## Films with (100) faces: band gap, ionisation energy, electron affinity and surface energy

The table lists the band gap, ionisation energy, electron affinity and surface energy of 10 films with (100) faces, calculated with PBE in Quantum ESPRESSO.

```
crystal        crystal structure    film  band gap (eV)  ionisation energy (eV)  electron affinity (eV)  surface energy (J/m²)
Ga5SbP4(100)                Imm2   6.0 Å          0.448                    5.24                     4.8                  0.671
CsPbBr3(100)              I4/mcm  12.5 Å          2.325                    5.94                     3.6                  0.111
GaInP2(100)               Pmn2_1   6.1 Å          1.202                    5.53                     4.3                  0.582
CaMgH4(100)               P2_1/m  17.3 Å          2.515                    5.84                     3.3                  0.708
InB2Sb3(100)                Imm2   3.9 Å          0.965                    4.78                     3.8                  0.440
Ga2SbP(100)               Pmn2_1   6.2 Å          0.670                    5.21                     4.5                  0.440
SnSiO4(100)                  I-4   5.3 Å          2.454                    7.69                     5.2                  0.576
TiSnO4(100)                I-4m2   5.8 Å          2.160                    6.41                     4.3                  0.620
ZnHg4Te5(100)              I-4m2   7.0 Å          0.766                    4.96                     4.2                  0.145
Zn4BeSe5(100)              I-4m2   7.9 Å          1.996                    5.69                     3.7                  0.318
```

As a tendency, the ionisation energy increases with the band gap, so crystals with a larger band gap mostly show a higher ionisation energy. Compared with Ga5SbP4(100), InB2Sb3(100) has a larger band gap (0.965 eV against 0.448 eV) but a lower ionisation energy (4.78 eV against 5.24 eV), which runs against the trend. Grouping the crystals shows that the 3 which contain antimony reach a mean band gap of 0.694 eV, against 1.917 eV for the others.